## Effective electron mass and band gap across crystals of space group Cm

This entry records effective electron mass and band gap for 10 crystals of space group Cm. None of the values are measured: each comes from an LDA calculation in CP2K.

```
crystal        electron mass (mₑ)  band gap (eV)
CdSnI3Br                     0.51           1.59
ZrGePb2N4                    0.47           1.67
Si2GeSn3N8                   0.32           1.42
Al2Ga4SbAs2P3                0.21           0.65
Mg4TeSe3                     0.17           1.78
Zn5Se2S3                     0.14           1.46
Ga4TeSe2S                    0.12           0.62
AlGaIn3P5                    0.09           1.00
GaAlSb2                      0.08           0.44
Al2Ga5InAs8                  0.04           0.59
```

Taken across the table, the crystals with the larger band gap mostly show the larger effective electron mass too. Mg4TeSe3 goes against this: its band gap is larger than that of CdSnI3Br (1.78 eV against 1.59 eV), yet its effective electron mass is smaller (0.17 mₑ against 0.51 mₑ). Another pair that goes against the trend is Zn5Se2S3 and Al2Ga4SbAs2P3. The band gap of Zn5Se2S3 is larger (1.46 eV vs 0.65 eV), but its effective electron mass of 0.14 mₑ is smaller than the 0.21 mₑ of Al2Ga4SbAs2P3. The effective electron mass is largest for CdSnI3Br (0.51 mₑ) and smallest for Al2Ga5InAs8 (0.04 mₑ). With LDA, calculated band gaps generally come out smaller than measured. Whether every crystal here can actually be made is not something these calculations tell us. Some are known only on paper.